The volumes per atom of crystals with the cubic perovskite structure that contain fluorine

Below, the volumes per atom of 14 crystals with the cubic perovskite structure that contain fluorine are shown. These values were obtained from SevenNet-l3i5 calculations in SevenNet 0.13.0. No calculation gives the mean atomic mass. It is read from the formula.

```
crystal	mean atomic mass (u)	volume per atom (Å³)
CsPbF3	79.42	23.53
CsSnF3	61.72	21.94
RbSnF3	52.23	21.29
CsHgF3	78.10	20.32
BaAgF3	60.44	19.44
KHgF3	59.34	19.38
CsCdF3	60.46	19.01
TlNiF3	64.01	14.25
KZnF3	32.29	14.06
KNiF3	30.96	13.53
BaLiF3	40.25	13.38
KMgF3	24.08	13.31
NaMgF3	20.86	12.35
LiMgF3	17.65	11.94
```

When the crystals are compared, a higher mean atomic mass is usually matched by a larger volume per atom. TlNiF3 is an exception. Its mean atomic mass is higher than that of RbSnF3 (64.01 u against 52.23 u). Yet its volume per atom, 14.25 Å³, is smaller than that of RbSnF3, 21.29 Å³. Of these crystals, 4 contain caesium. Their mean volume per atom is 21.20 Å³. For the others, it is 15.29 Å³. Down one group, with all else kept, the volume per atom rises step by step: LiMgF3 11.94 Å³, NaMgF3 12.35 Å³, KMgF3 13.31 Å³.